For 13 crystals of space group R-3m, the densities of states near the Fermi level were calculated with PBEsol, using SIESTA 5.4.2, and are given in the following table. Before these calculations, the structures were relaxed with r2SCAN. Mean atomic masses are included for reference. They are fixed by the formula and are not calculated quantities.

| crystal | mean atomic mass (u) | DOS within 0.2 eV of the Fermi level (states/eV per atom) |
|---|---|---|
| AlInO2 | 43.45 | 0.111 |
| Hf5C4N | 95.45 | 0.152 |
| Zr5C2N3 | 52.22 | 0.250 |
| Zn2SeS | 60.45 | 0.255 |
| Ta4WC5 | 96.77 | 0.344 |
| HfVN2 | 64.36 | 0.471 |
| ZrVN2 | 42.55 | 0.500 |
| ZnP3 | 39.58 | 0.513 |
| Nb2WMo2 | 112.31 | 0.528 |
| TiVN2 | 31.71 | 0.547 |
| VGaO2 | 38.17 | 0.661 |
| Y4CdAgHg2 | 122.14 | 0.893 |
| Y4InAgHg2 | 122.44 | 0.997 |

Within this table, the mean atomic mass and the density of states near the Fermi level show no clear relation.